## Calculated work function, mean nearest-neighbour distance and surface energy for films that contain tin

Here we have 8 films that contain tin, and for each one the table lists the work function, mean nearest-neighbour distance and surface energy, which we calculated with PBE in CP2K 2026.2.

| crystal | crystal structure | film | work function (eV) | mean nearest-neighbour distance (Å) | surface energy (J/m²) |
|---|---|---|---|---|---|
| SiSn2C(11-20) | P3m1 | 5.9 Å | 4.705 | 2.3007 | 0.74 |
| SnPbTe2(11-20) | R-3m | 6.9 Å | 4.409 | 3.1555 | 0.42 |
| LaPdRuSn2(100) | I-4m2 | 6.7 Å | 3.548 | 2.7149 | 1.03 |
| GeSn(100) | Fmmm | 11.0 Å | 4.096 | 2.7632 | 0.36 |
| Ag3Sn(100) | Pmmn | 4.9 Å | 4.361 | 2.9871 | 0.60 |
| HfSnSe4(001) | I4_1/a | 6.9 Å | 5.955 | 2.6429 | 0.30 |
| PdSn2Pb2(100) | P2/c | 6.0 Å | 3.993 | 2.8608 | 0.22 |
| SnPbSe2(11-20) | R-3m | 6.5 Å | 4.286 | 2.9677 | 0.48 |

For work function, the two ends are HfSnSe4(001) at 5.955 eV and LaPdRuSn2(100) at 3.548 eV. If you try to match work function against mean nearest-neighbour distance, nothing systematic comes out here.